Here we look at 19 point defects in crystals that contain boron. For each one, the table gives the maximum gap near the Fermi level, distance to the site's neighbours and change in volume per atom, calculated with PBEsol using VASP.

\begin{tabular}{lrrrrr}
\hline
crystal & crystal structure & defect & max. gap near the Fermi level (eV) & mean distance to neighbours (Å) & change in volume (\%) \\
\hline
GaPbBO4 & Pnma & Ge-doped, cell of 28 atoms & 2.5 & 1.921 & -3.362 \\
KB3H3 & Fm-3m & Na-doped, cell of 56 atoms & 4.9 & 3.081 & -2.209 \\
Al2BAs3 & P3m1 & P-doped, cell of 24 atoms & 0.5 & 1.971 & -1.083 \\
LaBN2 & P-1 & O-doped, cell of 24 atoms & 1.9 & 1.413 & -0.175 \\
B6P5N & Cm & 20\% S & 0.4 & 2.002 & -0.019 \\
GaBAsP & R3m & Zn-doped, −1.2\% biaxial strain in the (0001) plane, cell of 28 atoms & 0.4 & 2.288 & 0.379 \\
Al2BP3 & P3m1 & 8.33\% Se & 0.6 & 2.455 & 0.471 \\
B6AsP5 & Cm & 10\% Si & 0.8 & 2.014 & 0.644 \\
GaBO3 & R-3c & Zn-doped, cell of 40 atoms & 4.1 & 2.068 & 1.057 \\
BP & Imm2 & Sn-doped, −1.2\% biaxial strain in the (110) plane, cell of 32 atoms & 0.5 & 2.166 & 1.282 \\
Al2GaB2N5 & Cm & 25\% Mg & 2.9 & 2.000 & 1.633 \\
GaB4P5 & Cm & Zn-doped, cell of 30 atoms & 0.4 & 2.220 & 3.255 \\
AlB5N6 & R3 & Si-doped, cell of 48 atoms & 2.3 & 1.842 & 4.182 \\
KBe2BO3F2 & R32 & Ra-doped, cell of 36 atoms & 5.6 & 2.770 & 4.480 \\
Al2B3P5 & Cm & Hg-doped, cell of 30 atoms & 0.6 & 2.430 & 4.609 \\
CaB2H8 & P4\_2/m & 12.5\% Zn & 2.0 & 1.592 & 6.008 \\
AlBN2 & Pm & S-doped, cell of 32 atoms & 1.4 & 1.956 & 6.940 \\
LuBO3 & R-3c & 16.7\% Cl & 2.6 & 2.256 & 10.494 \\
CsBC7 & Amm2 & 14.3\% P & 0.3 & 1.700 & 12.705 \\
\hline
\end{tabular}

Of all the crystals in the table, Na-doped KB3H3 has the largest distance to the site's neighbours, 3.081 Å, and O-doped LaBN2 has the smallest, 1.413 Å. Knowing the distance to the site's neighbours of a crystal here does not tell you much about its maximum gap near the Fermi level. If you take only the 5 crystals that contain nitrogen, their distance to the site's neighbours averages 1.843 Å, compared with 2.209 Å for the rest. A similar distance to the site's neighbours does not mean a similar maximum gap near the Fermi level: B6P5N with 20% S and Al2GaB2N5 with 25% Mg have 2.002 Å and 2.000 Å, but 0.4 eV and 2.9 eV.